The maximum atomic spin moment, volume per atom and density of states near the Fermi level reported here for 14 crystals that contain oxygen are calculated values. They were obtained with VASP, using PBEsol.

```
crystal             max. spin moment of an atom (μB)  volume per atom (Å³)  DOS within 0.2 eV of the Fermi level (states/eV per atom)
LiNiO2 (P4/mmm)                                  0.0                 7.698                                                       0.69
Mn2NiO3 (P-3m1)                                  4.1                 9.786                                                       1.04
Lu2AlFeO6 (I4/m)                                 2.6                10.236                                                       0.55
TaRuO4 (Cmmm)                                    0.3                11.087                                                       0.66
TiCoBi2O6 (Fm-3m)                                0.4                11.236                                                       0.35
NaNiO2 (P6_3/mmc)                                0.7                11.624                                                       0.56
Sr2CrSnO6 (Fm-3m)                                1.9                12.163                                                       0.43
NbFePb2O6 (P4/mmm)                               2.9                12.366                                                       0.32
Sr2HfCrO6 (P4/mmm)                               1.8                12.438                                                       0.38
Gd2CuO4 (I4/mmm)                                 6.8                12.528                                                       0.11
Na2NiGeO4 (P-3m1)                                0.6                12.650                                                       0.53
MoO2 (I4_1/amd)                                  1.6                12.717                                                       0.53
VPb2AsO6 (Pmm2)                                  0.4                13.688                                                       0.20
PrO (rock salt)                                  2.0                14.836                                                       3.35
```

Within this set, the maximum atomic spin moments and densities of states near the Fermi level show no evident correlation. With 6.8 μB, Gd2CuO4 has the largest maximum atomic spin moment of all crystals in the table, whereas the maximum atomic spin moment of LiNiO2 is smallest, at 0.0 μB. No conclusion about the synthesis of all of these crystals can be drawn from calculations of this type, and some of them have been described only on paper.